Summary of mean nearest-neighbour distance and density for crystals of space group P-3m1 that contain nitrogen

This table holds calculated mean nearest-neighbour distance and density for 12 crystals of space group P-3m1 that contain nitrogen, obtained with PET-OMAD-S+D3(BJ) in UPET 0.3.1. The mean atomic mass came from the formula, not from the calculations.

```
crystal     mean nearest-neighbour distance (Å)  mean atomic mass (u)  density (g/cm³)
Hf2SN2                                   2.2212                    83             10.2
YIn2N3                                   2.3375                    60              7.8
YGaIn4N6                                 2.2812                    58              8.0
GaIn2N3                                  2.2177                    57              8.4
AlIn2N3                                  2.1825                    50              7.6
Y3Sc2InN6                                2.3099                    46              6.1
Sc2Ga3InN6                               2.1532                    41              6.7
Sc2InN3                                  2.2293                    41              6.0
YSc2N3                                   2.2657                    37              5.1
Sc2Al3InN6                               2.1006                    31              5.3
Sc2AlN3                                  2.1349                    26              4.4
AlBN2                                    1.6541                    16              2.3
```

For mean nearest-neighbour distance, the extremes were YIn2N3 at 2.3375 Å and AlBN2 at 1.6541 Å. Crystals with a higher mean atomic mass mostly had a larger mean nearest-neighbour distance as well. One exception was Hf2SN2: its mean atomic mass was higher than that of Y3Sc2InN6 (83 u against 46 u), yet its mean nearest-neighbour distance was smaller (2.2212 Å against 2.3099 Å).